A survey of point defects in crystals that contain molybdenum: computed distance to the site's neighbours, substitution energy and change in volume per atom

Gathered in the table are 10 point defects in crystals that contain molybdenum, together with their distance to the site's neighbours, substitution energy and change in volume per atom as calculated with Quantum ESPRESSO 7.5 using PBE.

\begin{tabular}{lrrrrr}
\hline
crystal & crystal structure & defect & mean distance to neighbours (Å) & substitution energy (eV) & change in volume (\%) \\
\hline
W3MoSi8 & P2/m & Al-doped, cell of 24 atoms & 2.65 & 0.15 & 0.664 \\
MoN & P6\_3mc & W-doped, cell of 32 atoms & 2.17 & 0.44 & 0.091 \\
AlRu2Mo & Heusler & Si-doped, cell of 32 atoms & 2.57 & 0.48 & -0.233 \\
Mo & bcc & Ru-doped, cell of 32 atoms & 2.76 & 0.56 & -0.362 \\
HfMoC & P3m1 & B-doped, cell of 27 atoms & 2.25 & 0.63 & 0.489 \\
Al4RuMo & Cmmm & Zn-doped, cell of 36 atoms & 2.87 & 0.90 & -0.065 \\
WMoN2 & P3m1 & F-doped, cell of 32 atoms & 2.39 & 1.24 & 1.971 \\
W2MoSi6 & Immm & As-doped, cell of 27 atoms & 2.67 & 1.26 & 1.019 \\
MoP & WC type & Sb-doped, +2\% biaxial strain in the (0001) plane, cell of 36 atoms & 2.63 & 2.64 & 1.058 \\
Re2MoO9 & Cmmm & P-doped, cell of 24 atoms & 2.15 & 6.82 & 5.265 \\
\hline
\end{tabular}

Al-doped W3MoSi8 has the lowest substitution energy in the table, 0.15 eV, whereas that of P-doped Re2MoO9, 6.82 eV, is the highest. Taken together, the entries show the change in volume per atom growing with the substitution energy in most cases, so that a higher substitution energy mostly goes with a larger change in volume per atom. One departure from the trend concerns Ru-doped Mo and Al-doped W3MoSi8. Although the substitution energy of Ru-doped Mo is higher, at 0.56 eV compared with 0.15 eV, its change in volume per atom is smaller, -0.362 % against 0.664 %. All defects considered here are neutral, with energies given for atoms exchanged with the pure elements.